### Calculated band gap and volume per atom across crystals of space group Pnma

The table below lists band gap and volume per atom for 8 crystals of space group Pnma, all calculated with LDA in VASP 6.6.1. Measured band gaps are usually larger than those from LDA.

| crystal | band gap (eV) | volume per atom (Å³) |
|---|---|---|
| MnNiP | 0.00 | 10.52 |
| CsPbI3 | 2.26 | 41.19 |
| CsPbBr3 | 2.62 | 34.29 |
| GeTe | 0.00 | 25.86 |
| CsPbCl3 | 3.02 | 30.21 |
| BaCl2 | 4.64 | 26.92 |
| CeRhAs | 0.00 | 18.83 |
| PtSi | 0.00 | 14.76 |

There is a clear tendency in the table for a larger volume per atom to come with a larger band gap. The tendency does not hold for CsPbI3 compared with BaCl2. Although the volume per atom of CsPbI3 is larger, at 41.19 Å³ against 26.92 Å³, its band gap of 2.26 eV is smaller than the 4.64 eV of BaCl2.